We report the maximum atomic spin moment and maximum shift of a host atom of 8 point defects in crystals that contain sulfur. The values were obtained from PBEsol calculations in Quantum ESPRESSO.

```json
[
  {"crystal": "BaTi2Sb2S", "crystal structure": "P4/mmm", "defect": "Ti vacancy, cell of 23 atoms", "max. spin moment of an atom (μB)": 0.6, "max. shift of a host atom (Å)": 0.1},
  {"crystal": "MnCdS2", "crystal structure": "R3m", "defect": "Cd vacancy, cell of 27 atoms", "max. spin moment of an atom (μB)": 3.9, "max. shift of a host atom (Å)": 0.2},
  {"crystal": "Al2S3", "crystal structure": "R-3c", "defect": "S-on-Al antisite, cell of 30 atoms", "max. spin moment of an atom (μB)": 0.2, "max. shift of a host atom (Å)": 0.3},
  {"crystal": "Al2CS", "crystal structure": "Cm", "defect": "Al vacancy (3-fold site), −1.6% biaxial strain in the (11-20) plane, cell of 31 atoms", "max. spin moment of an atom (μB)": 0.2, "max. shift of a host atom (Å)": 0.3},
  {"crystal": "CrAgS2", "crystal structure": "R3m", "defect": "Ag vacancy, cell of 27 atoms", "max. spin moment of an atom (μB)": 2.6, "max. shift of a host atom (Å)": 0.3},
  {"crystal": "FeH2SO5", "crystal structure": "C2/c", "defect": "H interstitial, cell of 37 atoms", "max. spin moment of an atom (μB)": 3.2, "max. shift of a host atom (Å)": 0.4},
  {"crystal": "CrAuS2", "crystal structure": "R-3m", "defect": "C interstitial, cell of 33 atoms", "max. spin moment of an atom (μB)": 2.5, "max. shift of a host atom (Å)": 1.0},
  {"crystal": "MnS", "crystal structure": "R-3m", "defect": "B interstitial, cell of 29 atoms", "max. spin moment of an atom (μB)": 3.8, "max. shift of a host atom (Å)": 1.5}
]
```

We find no clear link between the maximum shift of a host atom and the maximum atomic spin moment in this set.